The table lists the band gap and formation energy of 8 crystals that contain hafnium, calculated with PBEsol in Quantum ESPRESSO 7.5. The mean atomic mass is given by the composition and needs no calculation.

\begin{tabular}{lrrrr}
\hline
crystal & structure & band gap (eV) & mean atomic mass (u) & formation energy (eV/atom) \\
\hline
Hf2Ni2Si3Ge & Pm & 0.0 & 79 & -0.436 \\
HfTi3 & Imm2 & 0.0 & 81 & 0.035 \\
HfSiO4 & P4/nbm & 4.1 & 45 & -3.194 \\
Hf3SiO8 & Pmmm & 1.5 & 58 & -3.042 \\
HfNb2VN4 & P2/m & 0.0 & 59 & -1.367 \\
ZrHfS4 & Cmmm & 0.2 & 66 & -1.500 \\
HfSnNO & R3m & 0.0 & 82 & -1.623 \\
Hf2ZnO5 & Cmcm & 4.0 & 63 & -3.024 \\
\hline
\end{tabular}

A similar formation energy does not imply a similar band gap: Hf3SiO8 and Hf2ZnO5 have formation energies of −3.042 eV/atom and −3.024 eV/atom but band gaps of 1.5 eV and 4.0 eV. In general, the band gap is smaller where the formation energy is higher.

The tendency does not hold for ZrHfS4 and HfSnNO. Although ZrHfS4 has a higher formation energy, −1.500 eV/atom against −1.623 eV/atom, its band gap of 0.2 eV is larger than the 0.0 eV of HfSnNO. For the 4 crystals that contain oxygen, the mean band gap is 2.4 eV, against 0.1 eV for the rest.